Calculated values of ionisation energy, electron affinity and band gap across films that contain tellurium

The table below lists the calculated ionisation energy, electron affinity and band gap of 11 films that contain tellurium. All values were obtained with PBE+D3(BJ) in VASP. All structures had previously been relaxed with PBEsol, a different method from the one used for the properties.

| crystal | crystal structure | film | ionisation energy (eV) | electron affinity (eV) | band gap (eV) |
|---|---|---|---|---|---|
| GaCuTeS(11-20) | R3m | 7.9 Å | 4.8 | 4.06 | 0.73 |
| CdTe(10-10) | P3_121 | 17.0 Å | 4.6 | 4.00 | 0.59 |
| InTe(010) | C2/m | 6.7 Å | 4.8 | 4.58 | 0.17 |
| ZnHg2Te2Se(100) | Imm2 | 8.8 Å | 5.0 | 4.28 | 0.72 |
| KNaLi2Te2(110) | Pmma | 7.0 Å | 4.4 | 2.64 | 1.78 |
| Cd5TeSeS3(11-20) | R3m | 8.5 Å | 5.6 | 4.15 | 1.47 |
| Be2Cd3TeS4(100) | I-4m2 | 3.9 Å | 4.4 | 3.06 | 1.31 |
| ZnCdTe2(110) | I-42d | 11.1 Å | 5.2 | 3.61 | 1.56 |
| Cd3Te2Se(100) | I-4m2 | 9.0 Å | 5.3 | 3.97 | 1.33 |
| ZnCd2Te3(11-20) | P3m1 | 6.7 Å | 5.2 | 3.57 | 1.64 |
| ZnTe(10-10) | wurtzite | 7.4 Å | 5.2 | 3.34 | 1.81 |

As a rule, though not without exceptions, a larger band gap goes along with a smaller electron affinity in this set. The trend does not hold for ZnCdTe2(110) and Be2Cd3TeS4(100). Although the band gap of ZnCdTe2(110), 1.56 eV, is larger than that of Be2Cd3TeS4(100), 1.31 eV, its electron affinity is larger, at 3.61 eV against 3.06 eV. The mean electron affinity is 4.13 eV among the 3 crystals that contain selenium and 3.61 eV among the rest.